Volume per atom, Debye temperature, elastic constant C44 and shear modulus for a set of crystals with the half-Heusler structure

Calculated values of volume per atom, Debye temperature, elastic constant C44 and shear modulus are reported here for 6 crystals with the half-Heusler structure. All calculations used MACE-MPA-0+D3(BJ) as implemented in MACE.

| crystal | volume per atom (Å³) | elastic Debye temperature (K) | C44 (GPa) | shear modulus (GPa) |
|---|---|---|---|---|
| ZrPdSn | 21.05 | 289.76 | 53.04 | 47.71 |
| ZrPtSn | 21.31 | 276.79 | 66.01 | 55.53 |
| TiNiSn | 16.95 | 355.69 | 53.28 | 55.12 |
| TaFeSb | 16.77 | 320.47 | 54.91 | 70.69 |
| ZrNiGe | 16.60 | 418.72 | 80.58 | 76.62 |
| ZrNiSn | 18.79 | 374.51 | 71.81 | 70.99 |

The shear modulus ranges from 47.71 GPa for ZrPdSn to 76.62 GPa for ZrNiGe. The data show a tendency for elastic constant C44 to increase with shear modulus: entries with a higher shear modulus mostly have a higher elastic constant C44. Compared with ZrPtSn, TaFeSb has a higher shear modulus (70.69 GPa against 55.53 GPa) but a lower elastic constant C44 (54.91 GPa against 66.01 GPa), contrary to the tendency. Replacing one element by the next member of its group does not shift the shear modulus consistently: ZrNiSn 70.99 GPa, ZrPdSn 47.71 GPa, ZrPtSn 55.53 GPa. The mean shear modulus is 67.58 GPa among the 3 crystals that contain nickel and 57.98 GPa among the rest. TaFeSb and ZrNiSn are nearly matched in shear modulus, at 70.69 GPa and 70.99 GPa. Their elastic constant C44 values, 54.91 GPa and 71.81 GPa, are not.